Point defects in crystals that contain gallium: maximum shift of a host atom and outward shift of the neighbours

Calculated maximum shift of a host atom and outward shift of the neighbours of 11 point defects in crystals that contain gallium (GFN1-xTB, tblite 0.8.0).

| crystal | crystal structure | defect | max. shift of a host atom (Å) | mean outward shift of neighbours (Å) |
|---|---|---|---|---|
| Ga4As3P | Amm2 | As vacancy (site 1 of 2), −1.5% biaxial strain in the (001) plane, cell of 47 atoms | 0.6 | -0.494 |
| Ga2SiO5 | Pnma | O vacancy (site 2 of 4), cell of 31 atoms | 0.7 | -0.402 |
| AlGa3O6 | Cm | O vacancy (site 5 of 6), cell of 29 atoms | 0.8 | -0.153 |
| GaInP2 | R3m | P vacancy (next to 3 Ga and 1 In), cell of 27 atoms | 0.8 | -0.137 |
| GaAlAs2 | P-4m2 | Al-on-Ga antisite, cell of 32 atoms | 0.1 | -0.067 |
| GaAlP2 | P-4m2 | Al-on-Ga antisite (site 1 of 2), cell of 24 atoms | 0.1 | -0.057 |
| AlGa4As2P3 | Imm2 | P-on-As antisite, cell of 30 atoms | 0.1 | -0.043 |
| Ga2AsP | P-4m2 | P-on-Ga antisite, +1% biaxial strain in the (001) plane, cell of 32 atoms | 0.2 | 0.005 |
| AlGa2As3 | Imm2 | Ga-on-Al antisite, cell of 30 atoms | 0.1 | 0.067 |
| AlGaIn2As4 | R3m | Ga-on-Al antisite, cell of 32 atoms | 0.5 | 0.068 |
| Al2Ga3InP6 | Pm | Al vacancy (site 1 of 2), cell of 23 atoms | 0.9 | 0.356 |

The mean maximum shift of a host atom is 0.7 Å among the 3 crystals that contain indium and 0.3 Å among the others. Here the maximum shift of a host atom says little about the outward shift of the neighbours.